Computed mean nearest-neighbour distance and surface energy for a set of films with (100) faces

I calculated the mean nearest-neighbour distance and surface energy of 17 films with (100) faces with PBEsol, using GPAW 26.7.0, and the values are collected below.

| crystal | crystal structure | film | mean nearest-neighbour distance (Å) | surface energy (J/m²) |
|---|---|---|---|---|
| SiGeN2O(100) | P2_1 | 9.6 Å | 1.6924 | 1.7 |
| HfSiO4(100) | P-42_1m | 6.7 Å | 1.7107 | 0.9 |
| GeO2(100) | rutile | 11.1 Å | 1.8682 | 1.1 |
| TiO2(100) | rutile | 11.5 Å | 1.8785 | 0.9 |
| Cr2AlB2(100) | Cmmm | 8.7 Å | 2.0009 | 3.6 |
| TiNiGe(100) | Pnma | 9.3 Å | 2.3558 | 2.5 |
| ZnCd4Se3S2(100) | Imm2 | 8.3 Å | 2.4423 | 0.4 |
| ZrHfSi2(100) | Pmn2_1 | 7.5 Å | 2.5360 | 2.1 |
| LiAgSe(100) | P2_1 | 12.3 Å | 2.5370 | 0.4 |
| SrCu2As2(100) | I4/mmm | 6.2 Å | 2.5383 | 0.9 |
| TiCu(100) | P4/nmm | 9.2 Å | 2.5403 | 2.3 |
| TaWSi4(100) | C2/m | 12.0 Å | 2.5757 | 2.5 |
| Sc2TeSe2(100) | I-4m2 | 8.2 Å | 2.6006 | 0.4 |
| CeGa2Pd2(100) | P4/nmm | 4.2 Å | 2.6020 | 1.3 |
| Pb6TeSe2S3(100) | C2/m | 6.4 Å | 2.7197 | 0.6 |
| CuAg2Sn(100) | Pmn2_1 | 4.6 Å | 2.7472 | 0.8 |
| ScAu2(100) | I4/mmm | 7.0 Å | 2.7537 | 1.8 |

At the top of the range in mean nearest-neighbour distance is ScAu2(100) with 2.7537 Å, at the bottom SiGeN2O(100) with 1.6924 Å. Across these crystals, the surface energy shows no clear dependence on the mean nearest-neighbour distance. For SrCu2As2(100) the mean nearest-neighbour distance is 2.5383 Å and the surface energy 0.9 J/m². For TiCu(100) the mean nearest-neighbour distance is similar at 2.5403 Å, but the surface energy is clearly different at 2.3 J/m².